## Crystals that contain hafnium: density, maximum zone-centre phonon frequency without LO shift and formation energy

The following table collects the density, maximum zone-centre phonon frequency without LO shift and formation energy for 9 crystals that contain hafnium. Every entry comes from a calculation with vdW-DF-cx in SIESTA.

```
crystal,structure,density (g/cm³),"max. phonon at Γ, no LO shift (cm⁻¹)",formation energy (eV/atom)
HfNiSi,half-Heusler,9.3,310.94,-0.82
HfSnC2,P-4m2,8.2,654.28,0.32
HfTa3C4,Pm-3m,14.1,671.06,-0.84
HfW3C2,P6_3/mmc,15.7,686.74,0.09
HfTaC2,R-3m,13.7,713.27,-0.96
BaHf2PbO6,Amm2,9.2,748.73,-3.30
HfSiC2,P-4m2,7.3,755.65,-0.01
BaCaHf2O6,Amm2,7.4,798.39,-3.68
HfPN3,Amm2,5.8,1088.24,-1.08
```

The maximum zone-centre phonon frequency without LO shift ranges from 310.94 cm⁻¹ for HfNiSi up to 1088.24 cm⁻¹ for HfPN3. Here the two properties run against each other: where the density is higher, the maximum zone-centre phonon frequency without LO shift is usually lower. An exception appears with HfW3C2 and HfNiSi. Although HfW3C2 has the higher density (15.7 g/cm³ against 9.3 g/cm³), its maximum zone-centre phonon frequency without LO shift of 686.74 cm⁻¹ is higher than the 310.94 cm⁻¹ of HfNiSi. Likewise, compare HfTaC2 with HfSnC2. Although HfTaC2 has the higher density of the two (13.7 g/cm³ against 8.2 g/cm³), its maximum zone-centre phonon frequency without LO shift is higher (713.27 cm⁻¹ against 654.28 cm⁻¹).